We calculated the densities of states near the Fermi level of 11 crystals of space group P-6m2 with rSCAN in VASP. The results are collected in the table. The crystal structures were relaxed beforehand with PBE. The mean atomic mass is not a calculated result but follows directly from the formula.

\begin{tabular}{lrr}
\hline
crystal & mean atomic mass (u) & DOS within 0.2 eV of the Fermi level (states/eV per atom) \\
\hline
Zr6BiSb & 109.76 & 1.1 \\
Zn2AgAuPd2 & 108.07 & 0.3 \\
CoAg3 & 95.64 & 0.4 \\
CoRu2Mo & 89.26 & 1.0 \\
Zn2TeSe & 84.33 & 0.2 \\
Fe2TeSe & 79.57 & 0.9 \\
V6BiSb & 79.55 & 0.8 \\
ZrHfNi6 & 77.73 & 0.3 \\
WMoN2 & 76.95 & 0.5 \\
ZrTiInN & 66.98 & 0.5 \\
VMoN2 & 43.73 & 0.4 \\
\hline
\end{tabular}

In this table, the mean atomic mass and the density of states near the Fermi level show no clear relation. The highest density of states near the Fermi level belongs to Zr6BiSb (1.1 states/eV per atom). The lowest belongs to Zn2TeSe (0.2 states/eV per atom). The mean atomic mass hardly distinguishes Zr6BiSb from Zn2AgAuPd2, at 109.76 u and 108.07 u. The density of states near the Fermi level, at 1.1 states/eV per atom and 0.3 states/eV per atom, does.